# Work function and density of states near the Fermi level across a set of films with (010) faces

For this exercise we calculated the work function and density of states near the Fermi level of 13 films with (010) faces with PBEsol, using VASP 6.6.1, and collected the results in the table.

| crystal | crystal structure | film | work function (eV) | DOS within 0.2 eV of the Fermi level (states/eV per atom) |
|---|---|---|---|---|
| TiIrO4(010) | Cmmm | 9.7 Å | 5.75 | 0.52 |
| VPt2(010) | Immm | 3.8 Å | 5.61 | 1.81 |
| NiCu3Au2(010) | – | 11 Å, Au at the surface | 5.21 | 0.37 |
| PdSe2(010) | Pa-3 | 12.5 Å | 4.91 | 0.46 |
| Ta2W3(010) | Fmmm | 9.1 Å | 4.88 | 0.71 |
| NbMn(010) | Cmmm | 13.4 Å | 4.48 | 1.13 |
| TiWSi2(010) | – | 8 Å, W at the surface | 4.36 | 0.69 |
| Ga3Bi2As(010) | Imm2 | 19.4 Å | 4.20 | 0.05 |
| MgAl4(010) | P-1 | 9.4 Å | 4.09 | 0.48 |
| MgScGe2(010) | Amm2 | 8.1 Å | 4.07 | 0.56 |
| ZrHfC2(010) | Pmmn | 9.3 Å | 4.02 | 0.15 |
| YPt(010) | Pnma | 9.0 Å | 3.63 | 0.60 |
| HfTi(010) | Cm | 6.1 Å | 3.27 | 1.27 |

The work function ranges from 3.27 eV for HfTi(010) to 5.75 eV for TiIrO4(010). Knowing the density of states near the Fermi level of a crystal here tells us little about its work function.